Comparison of maximum gap near the Fermi level and change in volume per atom across point defects in crystals that contain strontium

Calculations with r2SCAN in VASP 6.6.1 were carried out for 17 point defects in crystals that contain strontium, and the resulting maximum gap near the Fermi level and change in volume per atom are tabulated below.

```
crystal,crystal structure,defect,max. gap near the Fermi level (eV),change in volume (%)
Sr3P4,Fdd2,"S-doped, cell of 28 atoms",0.202,0.57
SrCu2O2,I4_1/amd,25% Cd,0.475,15.36
SrMg2N2,P4mm,12.5% Cu,0.685,-1.18
SrAlSnH,P3m1,"P-doped, cell of 36 atoms",0.850,-1.88
SrZn2P2,P-3m1,"Cu-doped, cell of 30 atoms",0.982,-0.88
SrO,rock salt,"Si-doped, cell of 32 atoms",1.153,5.47
SrTiO3,cubic perovskite,"Ba-doped, cell of 40 atoms",2.250,0.83
BaSr7Ti8O24,Pm-3m,"Y-doped, cell of 40 atoms",2.466,-0.54
Sr2GeS4,P2_1/m,"Pb-doped, cell of 28 atoms",2.545,0.14
Sr2MgSO6,Fm-3m,"Ag-doped, cell of 40 atoms",2.759,3.87
SrCa4S5,R-3m,"Cl-doped, cell of 30 atoms",2.842,-0.25
Sr2NbAlO6,Fm-3m,"Cl-doped, cell of 40 atoms",3.250,3.56
Sr3V2O8,R-3m,25% Sn,3.367,2.78
SrWO4,I4_1/a,"V-doped, cell of 24 atoms",3.730,-0.56
Ba2SrHf3O9,Cmmm,11.1% F,4.136,1.11
SrClF,P4/nmm,12.5% O,4.524,0.60
SrSiO3,P-1,"H-doped, cell of 30 atoms",5.178,2.09
```

If the crystals are sorted by maximum gap near the Fermi level, the values of change in volume per atom show no recognisable trend.